We worked through 12 point defects in crystals that contain cadmium in LAMMPS, computing the maximum shift of a host atom and outward shift of the neighbours of each with Stillinger-Weber, and the results went into the table below.

```
crystal      crystal structure                                                defect  max. shift of a host atom (Å)  mean outward shift of neighbours (Å)
CdHgS2                   P-4m2                    Hg-on-S antisite, cell of 32 atoms                           0.23                                   0.2
Zn3Cd4SeS6                 R3m             S vacancy (site 6 of 6), cell of 41 atoms                           0.07                                  -0.1
Cd5HgS6                     Cm            Cd vacancy (site 3 of 5), cell of 23 atoms                           0.00                                   0.0
Cd8Te6SeS                 Pmm2  Cd vacancy (next to 1 Se and 3 Te), cell of 31 atoms                           0.54                                  -0.4
Cd3SeS2                     Cm            Se vacancy (site 2 of 2), cell of 35 atoms                           0.07                                   0.0
Zn3Cd3Se2S4               P3m1   Zn vacancy (next to 1 S and 3 Se), cell of 35 atoms                           0.05                                   0.0
Zn3CdSe3S                  R3m                          Cd vacancy, cell of 31 atoms                           0.47                                  -0.3
Zn4CdSeS4                 Imm2            Zn vacancy (site 4 of 4), cell of 29 atoms                           0.34                                  -0.3
Cd4TeSe2S                   Pm     Te-on-Se antisite (site 1 of 2), cell of 32 atoms                           0.12                                   0.1
Zn2Cd3Te3S2                R3m     S-on-Te antisite (next to 4 Cd), cell of 30 atoms                           0.26                                  -0.2
Zn3Cd3SeS5                  Cm     Zn-on-Cd antisite (next to 4 S), cell of 24 atoms                           0.14                                  -0.1
Cd5HgSeS5                 P3m1            Cd vacancy (site 1 of 5), cell of 35 atoms                           0.02                                   0.0
```

Of all the crystals, the Cd vacancy in Cd8Te6SeS had the largest maximum shift of a host atom, 0.54 Å, and the Cd vacancy in Cd5HgS6 had the smallest maximum shift of a host atom, 0.00 Å. There was a rough trend the other way round: a larger outward shift of the neighbours tended to come with a smaller maximum shift of a host atom. Take the Hg-on-S antisite in CdHgS2 and the S vacancy in Zn3Cd4SeS6. The Hg-on-S antisite in CdHgS2 had a larger outward shift of the neighbours (0.2 Å vs. -0.1 Å) but a larger maximum shift of a host atom (0.23 Å vs. 0.07 Å), which went against the trend.